Using GPAW 26.7.0 at the PBE level, I obtained the surface energy, work function and density of states near the Fermi level of 10 films that contain copper, as listed below.

```
crystal         crystal structure    film  surface energy (J/m²)  work function (eV)  DOS within 0.2 eV of the Fermi level (states/eV per atom)
CoCuAg(010)                P2_1/m   6.7 Å                    1.5               4.216                                                      0.819
CuAuSn2(010)                 Imm2  16.0 Å                    0.9               4.425                                                      0.462
TaCu(11-20)                  R-3m   8.4 Å                    1.9               3.746                                                      0.906
Al4Cu(001)                   C2/m  17.8 Å                    1.0               4.217                                                      0.356
Cu4Pt(001)                   Immm   6.6 Å                    1.6               4.433                                                      0.458
Al3NiCu(11-20)               P3m1   4.1 Å                    1.4               4.620                                                      0.486
CuAgO2(010)                  C2/m   7.1 Å                    1.4               5.058                                                      0.731
Al3CoCuRu(010)               Amm2   4.1 Å                    1.8               4.668                                                      0.833
TiCu2Mo(100)               Pmn2_1   8.8 Å                    1.6               4.490                                                      0.909
Cu2Sb(100)                 P4/nmm   8.1 Å                    0.8               4.665                                                      0.387
```

In most cases, the crystal with the higher surface energy also has the higher density of states near the Fermi level. I note an exception in Cu4Pt(001) and CuAgO2(010): Cu4Pt(001) has the higher surface energy (1.6 J/m², against 1.4 J/m² for CuAgO2(010)), while its density of states near the Fermi level of 0.458 states/eV per atom is lower than the 0.731 states/eV per atom of CuAgO2(010). I find the highest density of states near the Fermi level for TiCu2Mo(100) (0.909 states/eV per atom) and the lowest for Al4Cu(001) (0.356 states/eV per atom).